## Crystals of space group R-3: formation energy and band gap

Listed: formation energy and band gap of 16 crystals of space group R-3. All values were calculated with PBE in ABINIT 10.8.3.

```
crystal	formation energy (eV/atom)	band gap (eV)
K2SnH6O6	-1.3281	3.672
KBiO3	-1.1156	1.161
CaMgSi2O6	-2.7352	5.176
LiMo6S8	-0.7865	0.000
Cs2SnH6O6	-1.2975	3.541
Mo6PbS8	-0.6900	0.000
HfWH2O6	-1.8850	2.131
ScAlO3	-3.1971	4.464
Li6WO6	-2.0905	3.380
CaMgC2O6	-2.1653	5.089
Li6MoO6	-2.0017	2.562
ScGaO3	-2.6119	4.250
Al2O3	-2.9158	5.694
CaMgGe2O6	-2.1675	3.855
TiFeO3	-2.2185	0.000
MgFeO3	-1.7695	0.000
```

- With only one element changing down its group, the band gap still shows no consistent direction: CaMgC2O6 5.089 eV, CaMgSi2O6 5.176 eV, CaMgGe2O6 3.855 eV.
- As a rule, the formation energy falls as the band gap rises in this table.
- Against the tendency, the formation energy of K2SnH6O6 is higher than that of TiFeO3 (-1.3281 eV/atom against -2.2185 eV/atom), although K2SnH6O6 has the larger band gap (3.672 eV against 0.000 eV).
- Averaged over the 3 crystals that contain molybdenum, the band gap is 0.854 eV. Over the remaining crystals it is 3.263 eV.